Calculated maximum shift of a host atom, defect formation energy and density of states near the Fermi level for carbon interstitials

Each row of the table is one of 10 carbon interstitials. The columns hold maximum shift of a host atom, defect formation energy and density of states near the Fermi level. These were obtained from calculations with PBEsol in the unnamed plane-wave code.

| crystal | crystal structure | defect | max. shift of a host atom (Å) | defect formation energy (eV) | DOS within 0.4 eV of the Fermi level (states/eV per atom) |
|---|---|---|---|---|---|
| Hf2InN | P6_3/mmc | C interstitial, cell of 33 atoms | 2.21 | 1.72 | 0.334 |
| HfN | rock salt | C interstitial, cell of 33 atoms | 1.40 | 4.44 | 0.271 |
| ZrN | rock salt | C interstitial, cell of 33 atoms | 1.39 | 4.32 | 0.294 |
| Si2GeSnC2 | I-4m2 | C interstitial, cell of 55 atoms | 1.10 | 2.40 | 0.154 |
| Si4GeC3 | Amm2 | C interstitial, cell of 49 atoms | 0.91 | 1.83 | 0.065 |
| HfTiSi2Ge2 | F222 | C interstitial, cell of 37 atoms | 0.32 | 1.58 | 0.341 |
| CoPdO2 | R-3m | C interstitial, cell of 29 atoms | 0.19 | 3.65 | 0.308 |
| Ti3Ta3Al2C4 | P3m1 | C interstitial, cell of 49 atoms | 0.18 | 1.04 | 0.346 |
| Co2NiPt | Pmmm | C interstitial, cell of 33 atoms | 0.16 | 1.29 | 1.125 |
| IrMo | R-3m | C interstitial, cell of 33 atoms | 0.12 | 0.76 | 0.824 |

Sorting by defect formation energy gives a rough picture of the density of states near the Fermi level. Crystals with a higher defect formation energy mostly have a lower density of states near the Fermi level. The C interstitial in ZrN and the C interstitial in Si4GeC3 are an example of an exception. Although the defect formation energy of the C interstitial in ZrN is higher, at 4.32 eV against 1.83 eV, its density of states near the Fermi level is higher, at 0.294 states/eV per atom against 0.065 states/eV per atom. Of the crystals in the table, 3 contain nitrogen. Their mean defect formation energy is 3.49 eV. For the rest the mean is 1.79 eV. Of all crystals in the table, the C interstitial in HfN has the highest defect formation energy, with 4.44 eV. The C interstitial in IrMo has the lowest, with 0.76 eV.